# Computed net spin moments per atom of crystals of space group F-43m

For 8 crystals of space group F-43m the net spin moments per atom were computed with RPBE, using SIESTA 5.4.2, and the results are listed below. Before these calculations, the structures had been relaxed with a different method, PBEsol. Keep in mind that the average atomic mass is simply worked out from the formula and involves no calculation of the crystal.

| crystal | mean atomic mass (u) | net moment per atom (μB) |
|---|---|---|
| SrLiTiH6 | 16.5 | 0.1 |
| TiNi4GeO8 | 34.5 | 0.6 |
| TiNi4SnO8 | 37.8 | 0.6 |
| TiNi4SiO8 | 31.3 | 0.6 |
| MnAlFeCo | 49.2 | 0.8 |
| MnAlFePt | 83.2 | 1.0 |
| MnFePdSi | 61.3 | 1.2 |
| LaScFe4 | 67.9 | 1.3 |

- At the top end of the net spin moment per atom column sits LaScFe4 with 1.3 μB. At the bottom end sits SrLiTiH6 with 0.1 μB.
- Crystals with a higher mean atomic mass tend to have a larger net spin moment per atom as well, though this is a tendency rather than a strict rule.
- The trend does not hold everywhere. MnAlFePt has a higher mean atomic mass than MnFePdSi (83.2 u vs. 61.3 u), and still its net spin moment per atom (1.0 μB) is smaller than that of MnFePdSi (1.2 μB).
- The 4 crystals that contain iron have a mean net spin moment per atom of 1.1 μB, while the rest average 0.5 μB.